We consider 7 crystals that contain carbon. For each of them, band gap and effective hole mass were calculated with PBE, using SIESTA 5.4.2. Before these calculations, all structures had been relaxed with r2SCAN. The band gaps here come from PBE. Such band gaps are usually smaller than measured ones.

```
crystal            band gap (eV)  hole mass (mₑ)
CaCO3 (R-3c)               5.110           2.485
CsKPtC2 (P2/m)             0.763           0.426
Rb2CO3 (P6_3/mcm)          3.921           2.886
Si5SnC6 (C2)               1.402           0.529
ZrSiC2 (P6_3mc)            0.847           0.721
Tl2CO3 (P6_3/mcm)          0.553           0.389
Cs2CO3 (P6_3/mcm)          3.531           2.101
```

- The largest effective hole mass in the table belongs to Rb2CO3, at 2.886 mₑ. The smallest belongs to Tl2CO3, at 0.389 mₑ.
- Next we compare the effective hole mass with the band gap. Crystals with a larger effective hole mass mostly have a larger band gap as well.
- Rb2CO3 and CaCO3 run against this tendency. Although Rb2CO3 has the larger effective hole mass (2.886 mₑ, compared with 2.485 mₑ for CaCO3), its band gap of 3.921 eV is smaller than the 5.110 eV of CaCO3.
- Of the crystals in the table, 4 contain oxygen. Their average effective hole mass is 1.965 mₑ. For the remaining crystals the average is 0.559 mₑ.